The band gap, density and mean nearest-neighbour distance shown here for 9 crystals that contain fluorine were obtained by calculation, with PW91 as the method and VASP as the program.

| crystal | band gap (eV) | density (g/cm³) | mean nearest-neighbour distance (Å) |
|---|---|---|---|
| Li2VF6 (P-31m) | 0.000 | 3.168 | 1.9136 |
| Li2SnF6 (P-31m) | 4.998 | 4.039 | 2.0185 |
| Li2ZrF6 (P-31m) | 6.721 | 3.518 | 2.0405 |
| MgF2 (fluorite) | 6.275 | 3.359 | 2.1547 |
| CaMg3F8 (Pm-3m) | 6.188 | 3.284 | 2.2010 |
| Ca3MgF8 (Pm-3m) | 6.453 | 3.178 | 2.2729 |
| NaF (rock salt) | 6.159 | 2.699 | 2.3464 |
| CaF2 (fluorite) | 7.233 | 3.134 | 2.3773 |
| SrF2 (fluorite) | 6.833 | 4.160 | 2.5347 |

There is a tendency here: where the band gap is larger, the mean nearest-neighbour distance is mostly larger as well. Li2ZrF6 does not fit this tendency: its band gap is larger than that of NaF (6.721 eV against 6.159 eV), yet its mean nearest-neighbour distance is smaller (2.0405 Å against 2.3464 Å). Li2ZrF6 and SrF2 have nearly the same band gap, 6.721 eV and 6.833 eV, yet their mean nearest-neighbour distances differ clearly: 2.0405 Å against 2.5347 Å. It is usual for PW91 to give slightly larger volumes than measured. The densities are then slightly too low.